The following table collects the calculated volume per atom, Debye temperature and shear modulus of 7 crystals of four elements. The calculations were carried out in UPET 0.3.1 at the PET-OMat-S level. Not all of these crystals are necessarily accessible in practice. Calculations of this kind do not settle the question, and some of the crystals exist only on paper.

```
crystal      structure  volume per atom (Å³)  elastic Debye temperature (K)  shear modulus (GPa)
ZrCo6Si4Ge2       P3m1                 12.44                         568.80                114.8
ZrIrMo2Si4          Pm                 15.00                         405.04                 72.9
Y2Au2GeSn         P3m1                 22.57                         246.83                 41.3
Ga2AgAsSe2       I-4m2                 25.24                         236.30                 22.8
MgZnCd2Se4        Amm2                 27.49                         216.64                 18.3
Sn2Pb2Te3Se     I4/mmm                 33.07                         173.25                 19.6
ZnCd4Te4Se         R3m                 33.65                         168.17                 14.4
```

The Debye temperature ranges from 168.17 K for ZnCd4Te4Se to 568.80 K for ZrCo6Si4Ge2. Sorting the table by volume per atom gives the same sequence of crystals as sorting it by Debye temperature, read backwards. The 4 crystals that contain selenium have a mean Debye temperature of 198.59 K. For the remaining crystals the mean is 406.89 K.